Calculated minimum direct gaps for crystals of three elements

Below, the minimum direct gaps of 8 crystals of three elements are shown. These values were obtained from PBEsol calculations in FLEUR. For the structures, an earlier relaxation with rev-vdW-DF2 was used. No calculation gives the mean atomic mass. It is read from the formula.

| crystal | structure | mean atomic mass (u) | minimum direct gap (eV) |
|---|---|---|---|
| Pb4Se3S | Pmm2 | 137.22 | 0.24 |
| WMoTe4 | P-6m2 | 131.70 | 0.93 |
| Pb2SeS | P4/nmm | 131.36 | 0.26 |
| MoTeSe | P-6m2 | 100.84 | 0.56 |
| Sn2AsF | Pmn2_1 | 82.83 | 0.75 |
| CdSnO2 | P4mm | 65.78 | 1.11 |
| Ge2SeS | Pmn2_1 | 64.07 | 1.03 |
| GeSiC2 | P-6m2 | 31.18 | 1.58 |

Of all entries, the minimum direct gap of GeSiC2 is largest (1.58 eV). That of Pb4Se3S is smallest (0.24 eV). In most cases, a larger minimum direct gap goes with a lower mean atomic mass. Exceptions may occur. One exception is WMoTe4 compared with MoTeSe: WMoTe4 has the larger minimum direct gap of the two (0.93 eV against 0.56 eV), yet its mean atomic mass is higher (131.70 u against 100.84 u).